The table below lists the formation energy and elastic constant C44 of 18 crystals of three elements. All values were calculated with MACE-MPA-0 in MACE.

| crystal | structure | formation energy (eV/atom) | C44 (GPa) |
|---|---|---|---|
| Zr4CN3 | Pm-3m | −1.583 | 138.4 |
| MnFeNi6 | P4/mmm | −0.114 | 129.6 |
| TiAlCo6 | P4/mmm | −0.238 | 118.7 |
| Mn2CuPt | F-43m | −0.088 | 100.3 |
| CoCuW6 | Pm-3 | 0.150 | 85.1 |
| AlCu2Pt | I-4m2 | −0.490 | 79.0 |
| Fe2Mo2N | P4/mmm | −0.017 | 76.2 |
| Pd4SiGe | P-6 | −0.620 | 75.7 |
| Co8Pd3Ir3 | P3m1 | 0.080 | 73.8 |
| Hf3Cr2Al3 | P6_3/mcm | −0.215 | 56.7 |
| ScAl2Sb3 | P-6m2 | −0.244 | 29.0 |
| GdScIn | P6_3/mmc | −0.348 | 25.9 |
| Co7Ag2Sn3 | P3m1 | 0.172 | 21.6 |
| Sr3PN | Pm-3m | −0.795 | 21.6 |
| Sn2PbO4 | P4_2/mbc | −1.279 | 18.3 |
| CaMn2Se4 | spinel | −0.770 | 16.9 |
| Pb3SO2 | P-3m1 | −0.835 | 9.1 |
| Zn2SbBr | R-3m | −0.194 | 0.4 |

Of the crystals in the table, Zr4CN3 had the highest elastic constant C44, at 138.4 GPa, and Zn2SbBr the lowest, at 0.4 GPa. The elastic constant C44 did not follow the formation energy in any recognizable way among these crystals.